This table summarizes calculated values of maximum zone-centre phonon frequency without LO shift, volume per atom, elastic constant C11 and Debye temperature for 19 crystals of space group I4/mmm. Each value comes from MACE-MPA-0, as implemented in MACE 0.3.16.

```
crystal     max. phonon at Γ, no LO shift (cm⁻¹)  volume per atom (Å³)  C11 (GPa)  elastic Debye temperature (K)
InNiSn                                     167.0                20.138        107                         207.24
Zr3Hf2O10                                  690.1                11.217        355                         507.26
Cs2Rb2Br2O                                 244.2                41.503         27                         124.88
Nb2VCN2                                    750.8                10.631        518                         555.10
Zr3NbO8                                    632.1                11.194        519                         570.76
Hf4TaC5                                    638.7                12.229        595                         587.74
V7Ir                                       255.9                13.483        295                         398.08
In3Te2S                                    168.0                29.031         57                         168.04
K2SrSb2O7                                  694.0                15.023        196                         419.88
Cs5Sr2As3                                  121.9                42.275         32                         153.75
SrGa2Pd2                                   171.7                20.861         94                         213.08
Fe3Co2                                     255.9                11.716        313                         529.17
CsTi2P2                                    313.1                25.972         51                         241.27
Y2InSn5                                    140.6                26.119         92                         189.09
ZnSn4Te5                                   125.2                31.150         56                         182.30
Nb2WMo2                                    263.6                16.706        490                         364.17
Ni3Ru4                                     225.9                12.826        416                         484.98
Y2InPb5                                    117.0                28.524         76                         134.59
Li2Ta2CdO7                                 761.7                12.186        317                         446.91
```

A higher elastic constant C11 generally goes along with a higher Debye temperature in this set. Not every pair follows this pattern. Although Nb2WMo2 has a higher elastic constant C11 than Fe3Co2, 490 GPa versus 313 GPa, its Debye temperature of 364.17 K is lower than that of Fe3Co2, which is 529.17 K. The 3 crystals that contain niobium have a mean elastic constant C11 of 509 GPa, compared with 192 GPa for the rest. In terms of elastic constant C11, the table spans from Cs2Rb2Br2O, at 27 GPa, up to Hf4TaC5, at 595 GPa.

A calculation of this type cannot tell us whether each crystal is possible to make. Some of those listed have only been described on paper.